Calculated transverse speed of sound and Fermi velocity of crystals that contain aluminium

The values in the table come from LDA calculations in VASP 6.6.1 and give the transverse speed of sound and Fermi velocity of 6 crystals that contain aluminium.

```
crystal   structure  transverse speed of sound (km/s)  mean Fermi velocity (×10⁵ m/s)
AlFe      CsCl type                              4.41                            3.28
YAl3     Cu3Au type                              4.21                            8.12
AlBSbN          R3m                              3.44                            5.35
AlAg        WC type                              2.31                            9.87
LiAlAu2     Heusler                              1.81                           13.03
Al2Cd     CdI2 type                              1.71                           12.26
```

On the whole, the Fermi velocity falls as the transverse speed of sound rises, with some exceptions. YAl3 and AlBSbN go against this tendency: YAl3 has the higher transverse speed of sound (4.21 km/s against 3.44 km/s), yet its Fermi velocity is higher (8.12 ×10⁵ m/s against 5.35 ×10⁵ m/s). The transverse speed of sound is highest for AlFe, at 4.41 km/s, and lowest for Al2Cd, at 1.71 km/s.